Films with (001) faces that contain indium: calculated work function, mean nearest-neighbour distance and surface energy

The following table summarizes the work function, mean nearest-neighbour distance and surface energy calculated for 6 films with (001) faces that contain indium, where every calculation used PBEsol in GPAW.

| crystal | crystal structure | film | work function (eV) | mean nearest-neighbour distance (Å) | surface energy (J/m²) |
|---|---|---|---|---|---|
| GaInBi2(001) | P-4m2 | 14.3 Å | 4.36 | 2.99 | 0.3 |
| InBi(001) | P4/nmm | 4.9 Å | 4.56 | 3.06 | 0.3 |
| In(001) | fcc | 11.7 Å | 4.07 | 3.29 | 0.4 |
| InAs(001) | rock salt | 8.5 Å | 4.75 | 2.79 | 0.5 |
| GaIn2(001) | I4/mmm | 6.3 Å | 4.17 | 3.05 | 0.5 |
| GaInS3(001) | C2/m | 14.0 Å | 5.64 | 2.35 | 0.7 |

Across the table, the mean nearest-neighbour distance generally runs opposite to the work function: where the work function is larger, the mean nearest-neighbour distance is usually smaller. Not all pairs follow the trend. For InBi(001), the work function is larger than for GaInBi2(001) (4.56 eV against 4.36 eV), while the mean nearest-neighbour distance of InBi(001) (3.06 Å) is larger than that of GaInBi2(001) (2.99 Å).